Calculated band gap on the k-point mesh and maximum atomic spin moment of crystals that contain zinc

Calculations with r2SCAN in VASP 6.6.1 yield the band gap on the k-point mesh and maximum atomic spin moment of 17 crystals that contain zinc, which the table collects. The crystal structures had been relaxed beforehand with PBE+U. A gap below 0.1 eV counts as zero.

| crystal | gap on the k-point mesh (eV) | max. spin moment of an atom (μB) |
|---|---|---|
| ZnCr3NiO8 (Cmc2_1) | 0.0 | 2.3 |
| Zn3InFeO6 (Cm) | 1.4 | 4.0 |
| Zn3CdNi8O16 (P-4m2) | 0.0 | 1.1 |
| Rb2Zn3NiF10 (P-1) | 2.8 | 1.8 |
| Zn4CrInO7 (P6_3/mmc) | 0.0 | 2.9 |
| Mn2Zn2Ga2O7 (P6_3/mmc) | 0.0 | 4.5 |
| ZnTlCoF6 (P-31c) | 0.0 | 2.8 |
| Na2Zn2Ni4O7 (P4_2nm) | 1.1 | 1.6 |
| ZnCr3Co2O8 (R-3m) | 0.0 | 2.8 |
| Li2ZnCoF7 (Imma) | 0.9 | 3.2 |
| MgZn8CoO10 (P3m1) | 0.1 | 2.6 |
| RbZnFeF6 (Imma) | 2.1 | 4.3 |
| KZn3CoF9 (Cc) | 1.8 | 2.8 |
| Zn4CrGaO7 (P6_3/mmc) | 1.5 | 3.0 |
| Zn2FeF6 (P4_2/mnm) | 0.5 | 3.7 |
| Mn8ZnCo3O16 (P-4m2) | 0.0 | 3.7 |
| Zn3Fe8CoO16 (P-4m2) | 0.0 | 4.1 |

The maximum atomic spin moment ranges from 1.1 μB for Zn3CdNi8O16 to 4.5 μB for Mn2Zn2Ga2O7. No tendency connects the maximum atomic spin moment with the band gap on the k-point mesh among these crystals. Averaged over the 4 crystals that contain nickel, the maximum atomic spin moment is 1.7 μB. Over the remaining crystals it is 3.4 μB.

Some of these crystals exist only on paper, and calculations of this kind do not reveal which of them can be made.